Outward shift of the neighbours and maximum gap near the Fermi level of point defects in crystals that contain phosphorus

For 14 point defects in crystals that contain phosphorus, outward shift of the neighbours and maximum gap near the Fermi level were computed. The method was r2SCAN, and the program was VASP. The table shows the results.

\begin{tabular}{lrrrr}
\hline
crystal & crystal structure & defect & mean outward shift of neighbours (Å) & max. gap near the Fermi level (eV) \\
\hline
Al6PN5 & Cm & Al vacancy (site 2 of 6), cell of 35 atoms & 0.206 & 1.0 \\
Al4SbP3 & Cm & P-on-Al antisite (site 4 of 4), cell of 32 atoms & 0.065 & 0.5 \\
Al2AsP & P-4m2 & As-on-P antisite, cell of 32 atoms & 0.061 & 1.6 \\
Al6SbAs4P & C222 & Al vacancy (next to 4 As), cell of 23 atoms & 0.033 & 1.1 \\
Al5GaP6 & P31m & Ga-on-Al antisite (site 1 of 2), cell of 36 atoms & 0.000 & 2.0 \\
Li14P2N6O3 & P-3 & N vacancy, cell of 24 atoms & -0.048 & 1.9 \\
Ga2In2AsP3 & R3m & P-on-As antisite, cell of 32 atoms & -0.055 & 0.7 \\
GaInP2 & P3m1 & P-on-In antisite, cell of 36 atoms & -0.101 & 0.4 \\
AlGaIn2AsP3 & Amm2 & Al-on-In antisite, cell of 32 atoms & -0.140 & 1.2 \\
Al4GaAsP4 & Cm & P vacancy (site 1 of 4), cell of 29 atoms & -0.174 & 1.1 \\
GaBP2 & P3m1 & B-on-Ga antisite (site 1 of 2), cell of 32 atoms & -0.225 & 0.6 \\
TiP2S6 & Fdd2 & S vacancy (site 2 of 3), cell of 35 atoms & -0.294 & 1.3 \\
CsP2H5O8 & P-1 & O vacancy (site 8 of 8), cell of 31 atoms & -0.661 & 6.7 \\
K4ZnAsP & R3m & Zn vacancy, cell of 27 atoms & -0.974 & 0.8 \\
\hline
\end{tabular}

The O vacancy in CsP2H5O8 has the largest maximum gap near the Fermi level in the table, 6.7 eV. The smallest maximum gap near the Fermi level belongs to the P-on-In antisite in GaInP2, with 0.4 eV. In this table, the outward shift of the neighbours does not follow the maximum gap near the Fermi level in any clear way.